Using VASP with r2SCAN+rVV10, the ionisation energy, electron affinity and minimum direct gap were calculated for each of 12 films that contain selenium, and the table records the results. All crystal structures had been relaxed beforehand with PBEsol.

```
crystal,crystal structure,film,ionisation energy (eV),electron affinity (eV),minimum direct gap (eV)
Rb2Se(111),antifluorite,18.4 Å,3.20,1.1,2.3
CdPbTeSe(11-20),R3m,6.4 Å,5.14,3.2,2.1
SnPb4Se5(100),I4/mmm,4.3 Å,4.82,3.3,1.6
Be3Te2Se(110),–,"12 Å, Se at the surface",5.43,3.4,2.4
Pb4Se3S(110),P4/mmm,9.1 Å,4.49,3.6,0.9
Li2Ga2SeS3(11-20),–,"8 Å, Se at the surface",6.29,3.9,2.4
Ge3TeSeS(010),Cm,4.0 Å,5.08,3.9,1.3
Hg2TeSe(110),Pmc2_1,3.9 Å,5.29,4.2,1.1
Bi2Se3(100),Pnma,5.8 Å,5.65,4.4,1.5
GaInSe2(100),Pmn2_1,7.9 Å,5.62,4.6,1.2
TaSeN(001),P2_1/c,5.6 Å,5.86,5.3,0.8
V2SeO4(010),–,"12 Å, Se at the surface",6.41,5.5,1.2
```

The table showed a tendency for the electron affinity to be larger in crystals whose ionisation energy was higher. This did not hold for CdPbTeSe(11-20) and Pb4Se3S(110). Although the ionisation energy was higher for CdPbTeSe(11-20) (5.14 eV) than for Pb4Se3S(110) (4.49 eV), the electron affinity of CdPbTeSe(11-20) (3.2 eV) was smaller than that of Pb4Se3S(110) (3.6 eV). The largest electron affinity in the table belonged to V2SeO4(010), at 5.5 eV, while Rb2Se(111) had the smallest electron affinity, at 1.1 eV.